### Maximum gap near the Fermi level and distance to the site's neighbours for a set of point defects in crystals that contain tellurium

We consider 10 point defects in crystals that contain tellurium. Their maximum gap near the Fermi level and distance to the site's neighbours, given in the table, are results of r2SCAN calculations carried out in VASP.

<table>
<tr><th>crystal</th><th>crystal structure</th><th>defect</th><th>max. gap near the Fermi level (eV)</th><th>mean distance to neighbours (Å)</th></tr>
<tr><td>Y2TeO2</td><td>I4/mmm</td><td>10% Pb</td><td>1.63</td><td>2.4251</td></tr>
<tr><td>Mg2TeSe</td><td>Pmn2_1</td><td>S-doped, cell of 32 atoms</td><td>2.69</td><td>2.4846</td></tr>
<tr><td>BeTe</td><td>zinc blende</td><td>Bi-doped, cell of 32 atoms</td><td>2.00</td><td>2.4855</td></tr>
<tr><td>Mg3TeSeS</td><td>Imm2</td><td>As-doped, cell of 30 atoms</td><td>1.77</td><td>2.6379</td></tr>
<tr><td>Ag2HgSiTe2Se2</td><td>C2</td><td>Au-doped, cell of 32 atoms</td><td>0.38</td><td>2.7312</td></tr>
<tr><td>CdTe</td><td>zinc blende</td><td>Mg-doped, cell of 32 atoms</td><td>1.27</td><td>2.7967</td></tr>
<tr><td>MoTeS</td><td>–</td><td>Bi-doped, sheet, cell of 36 atoms</td><td>0.85</td><td>2.8659</td></tr>
<tr><td>MgPbTeSe</td><td>R3m</td><td>14.3% Au</td><td>0.67</td><td>2.9285</td></tr>
<tr><td>AlGaTe2</td><td>–</td><td>12.5% Pb, sheet</td><td>0.80</td><td>3.0021</td></tr>
<tr><td>GaSb3Te2Se4</td><td>–</td><td>Br-doped, sheet, cell of 20 atoms</td><td>0.67</td><td>3.1074</td></tr>
</table>

The maximum gap near the Fermi level and the distance to the site's neighbours tend to move in opposite directions: where the maximum gap near the Fermi level is larger, the distance to the site's neighbours is mostly smaller. Consider, as a counterexample, AlGaTe2 with 12.5% Pb and Au-doped Ag2HgSiTe2Se2. The maximum gap near the Fermi level is 0.80 eV for AlGaTe2 with 12.5% Pb and 0.38 eV for Au-doped Ag2HgSiTe2Se2, whereas the distance to the site's neighbours is 3.0021 Å and 2.7312 Å, so the distance to the site's neighbours of AlGaTe2 with 12.5% Pb is larger despite its larger maximum gap near the Fermi level. The maximum gap near the Fermi level is largest for S-doped Mg2TeSe, which reaches 2.69 eV, and smallest for Au-doped Ag2HgSiTe2Se2, which has 0.38 eV.